**Single layers that contain oxygen compared by band gap, ionisation energy and electron affinity**

Below are 7 single layers that contain oxygen. Their band gap, ionisation energy and electron affinity were calculated using LDA as implemented in SIESTA. Relaxation of the structures had been done with PBE+D3(BJ) ahead of these runs.

| crystal | band gap (eV) | ionisation energy (eV) | electron affinity (eV) |
|---|---|---|---|
| As2O3 | 4.1 | 6.3 | 2.119 |
| PbO | 2.3 | 4.9 | 2.533 |
| CdI2O6 | 3.2 | 6.5 | 3.309 |
| Bi2S2O | 0.9 | 5.3 | 4.401 |
| WMoO4 | 1.1 | 6.7 | 5.632 |
| PtO2 | 1.6 | 7.3 | 5.737 |
| ZrMo2O8 | 3.1 | 8.9 | 5.793 |

Of these crystals, ZrMo2O8 has the highest ionisation energy, at 8.9 eV, whilst PbO has the lowest ionisation energy, at 4.9 eV. On the whole, the ionisation energy is higher where the electron affinity is larger. One exception is PbO, whose electron affinity of 2.533 eV is larger than the 2.119 eV of As2O3, whilst its ionisation energy, 4.9 eV, is lower than 6.3 eV. Although their electron affinities are close, at 5.737 eV for PtO2 and 5.793 eV for ZrMo2O8, the ionisation energies differ clearly: 7.3 eV against 8.9 eV.